## Density, lattice parameter c, lattice parameter b and volume per atom of crystals of space group Ama2 from calculation

The table below lists the density, lattice parameter c, lattice parameter b and volume per atom of 8 crystals of space group Ama2. I calculated all values with EAM in LAMMPS 22 Jul 2025.

\begin{tabular}{lrrrr}
\hline
crystal & density (g/cm³) & c (Å) & b (Å) & volume per atom (Å³) \\
\hline
TaW3 & 17.83 & 7.2737 & 7.25 & 17.1 \\
TaW & 17.64 & 7.2917 & 7.27 & 17.2 \\
Ta2PtW & 17.60 & 7.4101 & 7.32 & 17.5 \\
W3Mo & 16.18 & 7.2032 & 7.20 & 16.6 \\
TaW2Mo & 16.03 & 7.2132 & 7.21 & 16.7 \\
TiW3 & 14.57 & 7.3098 & 7.22 & 17.1 \\
WMo & 14.03 & 7.2266 & 7.23 & 16.6 \\
CoCuAg2 & 9.63 & 5.4918 & 9.57 & 14.6 \\
\hline
\end{tabular}

The lattice parameter c ranges from 5.4918 Å for CoCuAg2 to 7.4101 Å for Ta2PtW. On the whole, the volume per atom is larger where the lattice parameter c is larger, though not in every case. TiW3 and TaW go against this: with 7.3098 Å against 7.2917 Å, TiW3 has the larger lattice parameter c, while its volume per atom (17.1 Å³) is smaller than that of TaW (17.2 Å³).